## Results for films with (010) faces: calculated ionisation energy, minimum direct gap and electron affinity

Listed below are the ionisation energy, minimum direct gap and electron affinity of 16 films with (010) faces, as obtained from calculations at the revPBE level with GPAW. Structural relaxation was carried out beforehand with a different method, PBEsol.

| crystal | crystal structure | film | ionisation energy (eV) | minimum direct gap (eV) | electron affinity (eV) |
|---|---|---|---|---|---|
| HfO2(010) | P2_1/c | 5.2 Å | 3.643 | 1.882 | 1.760 |
| ZrHfO4(010) | Pmmn | 3.6 Å | 5.922 | 3.760 | 2.227 |
| Li2AgCl3(010) | Immm | 13.1 Å | 5.479 | 3.050 | 2.488 |
| Sc2GaN3(010) | Immm | 8.9 Å | 3.911 | 1.001 | 2.980 |
| Al3SbAsP(010) | Cm | 4.1 Å | 5.324 | 2.027 | 3.450 |
| Al3Ga2AsP4(010) | Cm | 3.9 Å | 5.589 | 2.320 | 3.489 |
| YNbO4(010) | P2/c | 10.8 Å | 6.884 | 3.354 | 3.662 |
| Ge3Sn3Te3SeS2(010) | Cm | 18.6 Å | 4.326 | 0.570 | 3.756 |
| Al2SiGeO7(010) | Cm | 11.8 Å | 6.966 | 3.168 | 3.897 |
| SiO2(010) | Pna2_1 | 10.6 Å | 7.898 | 3.990 | 3.939 |
| Na2CdSnSe4(010) | C2/m | 9.9 Å | 4.725 | 0.559 | 4.189 |
| AlGa3As2P2(010) | Cm | 9.8 Å | 5.150 | 1.375 | 4.254 |
| Ga2InP3(010) | Imm2 | 17.7 Å | 5.215 | 1.529 | 4.277 |
| Si2GeN4(010) | P2_1/m | 7.4 Å | 5.701 | 1.127 | 4.574 |
| Al3As2P(010) | Cc | 6.0 Å | 5.272 | 0.240 | 5.032 |
| TiGeO4(010) | Cmmm | 12.9 Å | 7.618 | 1.433 | 6.185 |

A positive relation between ionisation energy and minimum direct gap is apparent. Crystals whose ionisation energy is higher generally have a larger minimum direct gap, though not in every case. An exception is Al3As2P(010). Its ionisation energy (5.272 eV) is higher than that of HfO2(010) (3.643 eV), yet its minimum direct gap, 0.240 eV, is smaller than the 1.882 eV of HfO2(010). Another departure is seen for TiGeO4(010) relative to Li2AgCl3(010), where a higher ionisation energy of 7.618 eV, against 5.479 eV, is accompanied by a minimum direct gap that is smaller (1.433 eV as opposed to 3.050 eV for Li2AgCl3(010)).